For 6 crystals of space group C2/m, I calculated the bulk modulus, density and longitudinal speed of sound with SevenNet-l3i5 in SevenNet 0.13.0. The results are in the table below.

```
crystal,bulk modulus (GPa),density (g/cm³),longitudinal speed of sound (km/s)
CoNi2Rh,253.41,9.947,6.22
Zr3CN2,233.43,6.882,7.63
Ti4Cr3N7,223.71,5.646,7.72
Al2Ga2GeO8,157.51,4.737,7.57
Ba2SrCdFe2O6,77.73,5.829,4.86
Rb8NbGaO8,16.99,3.854,2.59
```

In the table, CoNi2Rh has the highest density and Rb8NbGaO8 the lowest density, with values of 9.947 g/cm³ and 3.854 g/cm³ respectively. The bulk modulus and the density tend to rise together: crystals with a higher bulk modulus mostly show a higher density. This does not hold for Ti4Cr3N7 and Ba2SrCdFe2O6. The bulk modulus of Ti4Cr3N7 is higher, at 223.71 GPa against 77.73 GPa, but its density is lower, at 5.646 g/cm³ against 5.829 g/cm³. The mean density is 4.807 g/cm³ for the 3 crystals that contain oxygen, against 7.492 g/cm³ for the rest.